### Calculated density of states near the Fermi level and work function of films that contain tantalum

Here we collect calculated density of states near the Fermi level and work function for 8 films that contain tantalum. The calculations used BLYP and were run in SIESTA. We took the structures as relaxed with PBEsol and did not relax them again.

```
crystal        crystal structure   film  DOS within 0.2 eV of the Fermi level (states/eV per atom)  work function (eV)
TaNbN(11-20)                P3m1  7.8 Å                                                       0.62                2.90
ZrTaC2(010)                 C2/m  8.0 Å                                                       0.36                2.94
TiTaCN(11-20)                R3m  6.1 Å                                                       0.44                3.20
Ta2WMoN4(010)                 Cm  7.6 Å                                                       0.44                3.38
TaNbC2(11-20)              P-6m2  7.4 Å                                                       0.53                3.58
TaVWSi6(110)                I4mm  4.5 Å                                                       0.65                3.82
Ta3Mo2(010)                 Fmmm  9.2 Å                                                       0.95                3.91
TiTaSi4(010)                Amm2  3.5 Å                                                       0.95                4.10
```

The work function ranges from 2.90 eV for TaNbN(11-20) to 4.10 eV for TiTaSi4(010). Crystals with a larger work function mostly have a higher density of states near the Fermi level as well, though this is a tendency and not a strict rule. Compare Ta2WMoN4(010) with TaNbN(11-20). Although Ta2WMoN4(010) has the larger work function (3.38 eV versus 2.90 eV), its density of states near the Fermi level of 0.44 states/eV per atom is lower than the 0.62 states/eV per atom of TaNbN(11-20). Compare TaNbN(11-20) and ZrTaC2(010). Their work functions are almost equal, 2.90 eV and 2.94 eV, while the density of states near the Fermi level is 0.62 states/eV per atom for TaNbN(11-20) and 0.36 states/eV per atom for ZrTaC2(010). If we separate out the 3 crystals that contain nitrogen, their mean work function comes to 3.16 eV, against 3.67 eV for the rest.